PET-OMat-S calculations with UPET were performed for 17 crystals that contain phosphorus, and the resulting mean nearest-neighbour distance, elastic constant C11 and Young's modulus are given in the table.

```
crystal	structure	mean nearest-neighbour distance (Å)	C11 (GPa)	Young's modulus (GPa)
In4CdP4S	R3m	2.5562	100.31	72
Ca6AsPN2	P4/mmm	2.5661	142.89	124
B2SbP	P-4m2	2.0817	259.26	236
Al3B3PN5	P3m1	1.7027	321.28	242
Co2GeP	P-6m2	2.3251	211.83	166
Ag3PTe4	I-42m	2.6437	50.57	31
Al3Ga3As2PN3	P31m	2.0692	138.74	117
Al3GaIn2P6	P3m1	2.4122	127.16	101
Ga3In2P5	R3m	2.4289	121.98	98
BeCdSi2P4	I-4	2.2767	130.71	125
Li2TaPO6	R3	1.8042	326.26	318
Al2Ga2PN3	P3m1	1.9969	233.84	194
Al3In3PN5	P3m1	2.0627	188.25	142
GdTaP2Cl2	R-3m	2.5967	89.38	38
AlIn2SbP2	I4mm	2.6156	112.52	71
Al4In2As3P3	P3m1	2.4703	111.93	88
GaIn2P3	P3m1	2.4783	112.29	88
```

A larger mean nearest-neighbour distance is generally accompanied by a lower Young's modulus, although the trend is not strict. This tendency is not followed by Ca6AsPN2 and Ga3In2P5. Although the mean nearest-neighbour distance of Ca6AsPN2 is larger (2.5661 Å against 2.4289 Å), its Young's modulus of 124 GPa is higher than the 98 GPa of Ga3In2P5. The mean nearest-neighbour distances range from 1.7027 Å for Al3B3PN5 to 2.6437 Å for Ag3PTe4.